We calculated the maximum zone-centre phonon frequency without LO shift, minimum direct gap and volume per atom of 8 crystals that contain titanium using r2SCAN as implemented in the unnamed plane-wave code, and the results are collected in the following table.

```
crystal            max. phonon at Γ, no LO shift (cm⁻¹)  minimum direct gap (eV)  volume per atom (Å³)
TiAl2Ru (F-43m)                                     386                     0.63                  14.3
Ba2HfTiO6 (Pmm2)                                    712                     3.13                  13.8
Ba2TiSiO6 (Fm-3m)                                   713                     2.61                  11.7
TiSiC2 (R3m)                                        767                     1.65                  11.7
ZrTi3O8 (P2)                                        809                     3.17                  10.8
SrTiO3 (R3c)                                        838                     2.48                  12.0
HfTiO4 (Cm)                                         882                     3.64                  13.3
TiO2 (C222_1)                                      1017                     3.80                  24.2
```

The largest volume per atom in the table is found for TiO2, at 24.2 Å³, and the smallest for ZrTi3O8, at 10.8 Å³. The minimum direct gap does not follow the volume per atom in any evident way across this set.